Here we collect 13 zinc-doped crystals and list their maximum gap near the Fermi level and substitution energy. All values were calculated with PBE+D3(BJ), using GPAW.

\begin{tabular}{lrrrr}
\hline
crystal & crystal structure & defect & max. gap near the Fermi level (eV) & substitution energy (eV) \\
\hline
Ga4SeS3 & Cm & Zn-doped, cell of 32 atoms & 0.988 & 0.8 \\
GaInSe2 & R3m & Zn-doped, cell of 28 atoms & 0.220 & 0.6 \\
GaInSeS & R3m & Zn-doped, cell of 28 atoms & 0.492 & 0.6 \\
In4TeSe2S & P3m1 & Zn-doped, cell of 32 atoms & 0.364 & 0.6 \\
Al4TeSeS2 & P3m1 & Zn-doped, cell of 32 atoms & 0.717 & 0.9 \\
GaIn3Se3S & P3m1 & Zn-doped, cell of 32 atoms & 0.356 & 0.5 \\
Sb2TeSeS & R3m & Zn-doped, cell of 35 atoms & 0.622 & -0.2 \\
CdCl2 & R-3m & Zn-doped, cell of 36 atoms & 3.454 & 0.1 \\
Ga8Se5S3 & P3m1 & Zn-doped, cell of 48 atoms & 0.532 & 0.8 \\
CdMoTeO6 & P-42\_1m & Zn-doped, cell of 36 atoms & 3.001 & -0.4 \\
GaInS2 & R3m & Zn-doped, cell of 28 atoms & 0.781 & 0.7 \\
GaS & R-3m & Zn-doped, +2.4\% biaxial strain in the (0001) plane, cell of 28 atoms & 0.763 & 0.7 \\
BiSbTe3 & R3m & Zn-doped, cell of 35 atoms & 0.409 & 0.3 \\
\hline
\end{tabular}

In this table there is no clear relation between substitution energy and maximum gap near the Fermi level.

All defects here are neutral. Their energies refer to atoms exchanged with the pure elements.